Crystals that contain arsenic and their minimum direct gaps

The table holds 13 crystals that contain arsenic. It lists their minimum direct gaps. Elk was used to compute these with PBE. A separate relaxation with LDA gave the crystal structures. The mean atomic mass is a property of the formula. The calculations do not produce it.

| crystal | mean atomic mass (u) | minimum direct gap (eV) |
|---|---|---|
| AlGaSbAs (P3m1) | 73 | 0.38 |
| In3AsP2 (P3m1) | 80 | 0.38 |
| In3AsP2 (Imm2) | 80 | 0.43 |
| Al2SbAs (R3m) | 63 | 0.55 |
| AlBAs2 (R3m) | 47 | 0.64 |
| Al6SbAs5 (P3m1) | 55 | 0.89 |
| Ga3As2P (I-4m2) | 65 | 1.10 |
| Al4AsP3 (Amm2) | 34 | 1.41 |
| Al2AsP (P-4m2) | 40 | 1.43 |
| Al3AsP2 (Imm2) | 36 | 1.55 |
| Al3As2P (I-4m2) | 44 | 1.81 |
| Al6As5P (P3m1) | 47 | 2.11 |
| Al3As2P (P3m1) | 44 | 2.12 |

Crystals with a larger minimum direct gap mostly have a lower mean atomic mass. This is a tendency, not a strict rule. An exception: Al6As5P has a minimum direct gap of 2.11 eV, above the 1.41 eV of Al4AsP3. Its mean atomic mass, 47 u, is higher than the 34 u of Al4AsP3. Al3As2P (P3m1) and Al3AsP2 are also an exception. Al3As2P (P3m1) has the larger minimum direct gap, with 2.12 eV against 1.55 eV. Yet its mean atomic mass is higher, with 44 u against 36 u. Consider the 9 crystals that contain phosphorus. On average their minimum direct gap is 1.37 eV. The other crystals average 0.61 eV.